Table of lattice parameter c, density and Fermi velocity for crystals of the CdI2 type that contain silicon

The lattice parameter c, density and Fermi velocity in this table belong to 7 crystals of the CdI2 type that contain silicon and result from calculations with PBEsol in VASP.

```json
[
  {"crystal": "GaSi2", "c (Å)": 7.230, "density (g/cm³)": 4.49, "mean Fermi velocity (×10⁵ m/s)": 12.662},
  {"crystal": "Ta2Si", "c (Å)": 5.494, "density (g/cm³)": 12.57, "mean Fermi velocity (×10⁵ m/s)": 4.913},
  {"crystal": "CoSi2", "c (Å)": 5.361, "density (g/cm³)": 5.34, "mean Fermi velocity (×10⁵ m/s)": 4.453},
  {"crystal": "NiSi2", "c (Å)": 5.278, "density (g/cm³)": 5.13, "mean Fermi velocity (×10⁵ m/s)": 9.671},
  {"crystal": "SrSi2", "c (Å)": 5.020, "density (g/cm³)": 3.49, "mean Fermi velocity (×10⁵ m/s)": 6.243},
  {"crystal": "MgSi2", "c (Å)": 4.849, "density (g/cm³)": 2.34, "mean Fermi velocity (×10⁵ m/s)": 8.754},
  {"crystal": "CaSi2", "c (Å)": 4.832, "density (g/cm³)": 2.55, "mean Fermi velocity (×10⁵ m/s)": 6.477}
]
```

Of all entries, GaSi2 shows the largest lattice parameter c (7.230 Å) and CaSi2 the smallest (4.832 Å). As the lattice parameter c rises, the density tends to rise too. GaSi2 and CoSi2 go against the tendency. The lattice parameter c of GaSi2 is larger (7.230 Å, compared with 5.361 Å), and still its density is lower: 4.49 g/cm³ compared with 5.34 g/cm³. Take the series MgSi2 4.849 Å, CaSi2 4.832 Å, SrSi2 5.020 Å: one element moves down its group, and the lattice parameter c shows no uniform rise or fall.